# Results: density of states near the Fermi level and maximum atomic spin moment of point defects in crystals that contain antimony

The table below lists the density of states near the Fermi level and maximum atomic spin moment of 8 point defects in crystals that contain antimony, all calculated with r2SCAN in VASP. The geometries used here come from an earlier relaxation with PBEsol.

```
crystal  crystal structure                             defect  DOS within 0.4 eV of the Fermi level (states/eV per atom)  max. spin moment of an atom (μB)
MnNiSb        half-Heusler       Sb vacancy, cell of 23 atoms                                                       0.33                              4.00
MnCrSb2               Pnnm                              25% V                                                       0.41                              3.58
MnCuSb               I-4m2         Sn-doped, cell of 24 atoms                                                       0.22                              4.13
CrSb2               I4/mcm  Li interstitial, cell of 25 atoms                                                       0.52                              3.10
MnPtSb        half-Heusler                             25% Zn                                                       0.19                              4.20
Cu2Sb               P4/nmm         Fe-doped, cell of 24 atoms                                                       0.32                              2.48
MnNi2Sb            Heusler       Sb vacancy, cell of 31 atoms                                                       0.52                              4.00
DyNiSb        half-Heusler                             25% Hf                                                       0.51                              4.69
```

The Li interstitial in CrSb2 and DyNiSb with 25% Hf have almost the same density of states near the Fermi level (0.52 states/eV per atom and 0.51 states/eV per atom), but their maximum atomic spin moment differs clearly: 3.10 μB against 4.69 μB. Across these crystals, the density of states near the Fermi level and the maximum atomic spin moment do not appear to be related in any obvious way.